## Minimum direct gaps across crystals of four elements

The table lists minimum direct gaps for 14 crystals of four elements, calculated with PBEsol in GPAW. The calculations use structures relaxed with rev-vdW-DF2. The mean atomic mass is not a calculated result but follows from the formula.

\begin{tabular}{lrrr}
\hline
crystal & structure & minimum direct gap (eV) & mean atomic mass (u) \\
\hline
TiNiP2S6 & C2 & 0.39 & 36 \\
Ge4TeSe2S & Pm & 0.62 & 76 \\
MgPbSeS & P-6m2 & 1.65 & 86 \\
ZnPbSeS & P3m1 & 0.43 & 96 \\
Ge2BiSbSe5 & P3m1 & 0.15 & 97 \\
HfPtSe2S2 & Pm & 0.64 & 99 \\
ScGeSb3Te7 & P3m1 & 0.43 & 115 \\
W3MoTe2Se6 & P-6m2 & 0.59 & 115 \\
W3MoTe2Se6 & Pm & 0.98 & 115 \\
WMoTe2Se2 & Pm & 1.12 & 115 \\
SrPbAsI & R3m & 1.47 & 124 \\
GeBiSb3Te7 & P3m1 & 0.15 & 128 \\
HgPbSeS & R3m & 0.79 & 130 \\
Pb4TeSeS2 & Pmm2 & 0.43 & 137 \\
\hline
\end{tabular}

The mean minimum direct gap is 0.24 eV for the 3 crystals that contain antimony and 0.83 eV for the remainder. The minimum direct gap and the mean atomic mass show no clear relation in this table.

Some of these crystals exist only on paper, and calculations of this kind cannot show which of them can be made.